## Crystals that contain bromine compared by band gap, density and effective hole mass

For 12 crystals that contain bromine, band gap, density and effective hole mass were calculated with PBEsol, using GPAW 26.7.0. The results are collected below. Mean atomic mass follows from the formula alone and is not a result of the calculations.

| crystal | structure | band gap (eV) | density (g/cm³) | hole mass (mₑ) | mean atomic mass (u) |
|---|---|---|---|---|---|
| Tl2BrCl | Imma | 1.75 | 6.53 | 0.3 | 131.03 |
| Pb4IBr7 | Cm | 2.29 | 5.69 | 1.0 | 126.25 |
| Cu2BrCl | P3m1 | 0.48 | 4.94 | 0.5 | 60.61 |
| KTlBr2 | P-3m1 | 3.03 | 4.75 | 1.1 | 100.82 |
| Cs2SnPbIBr5 | Pmmm | 0.61 | 4.56 | 0.1 | 111.81 |
| Cs2SnPbBr6 | Fm-3m | 0.75 | 4.52 | 0.1 | 107.12 |
| CsRbSnIBr5 | Imm2 | 0.77 | 4.44 | 0.9 | 95.95 |
| CsMgBr3 | P6_3/mmc | 4.10 | 4.12 | 1.3 | 79.39 |
| Cs2CdSnBr2Cl4 | I4/mmm | 1.33 | 4.11 | 0.5 | 79.85 |
| RbBr | CsCl type | 4.04 | 4.07 | 1.1 | 82.69 |
| NaCaLaBr6 | P312 | 3.83 | 3.83 | 1.1 | 75.71 |
| NaBr | rock salt | 4.08 | 3.28 | 1.0 | 51.45 |

For most crystals, the higher the density, the higher the mean atomic mass. The trend does not always hold. Cu2BrCl has a higher density than CsRbSnIBr5 (4.94 g/cm³ against 4.44 g/cm³), yet its mean atomic mass is lower: 60.61 u compared with 95.95 u. Density is mean atomic mass over volume per atom. For CsRbSnIBr5, the volume per atom is 35.893 Å³, against 20.361 Å³ for Cu2BrCl. This is why CsRbSnIBr5 is the less dense of the two, even though its atoms are heavier.